# Calculated band gaps for crystals with the half-Heusler structure

The rows hold 14 crystals with the half-Heusler structure. Their band gaps are calculated values, obtained with WC in PySCF 2.15.1. PBEsol was used for the relaxation that preceded these calculations. Mean atomic masses follow from the formulas. They are not results of the calculations.

| crystal | band gap (eV) | mean atomic mass (u) |
|---|---|---|
| ErAuSn | 0.000 | 161.0 |
| LaPtSb | 0.422 | 151.9 |
| TmNiBi | 0.000 | 145.5 |
| TaRuSb | 0.616 | 134.6 |
| ErAgSn | 0.000 | 131.3 |
| ScPtSb | 0.735 | 120.6 |
| YNiBi | 0.232 | 118.9 |
| LuNiSb | 0.224 | 118.5 |
| TmNiSb | 0.000 | 116.5 |
| ZrPdSn | 0.562 | 105.5 |
| ScNiBi | 0.205 | 104.2 |
| TmNiAs | 0.000 | 100.8 |
| YNiSb | 0.328 | 89.8 |
| TmNiP | 0.000 | 86.2 |

Band gap and mean atomic mass show no clear relation in this table. Averaged over the 4 crystals that contain thulium, the band gap is 0.000 eV. Over all other crystals it is 0.332 eV.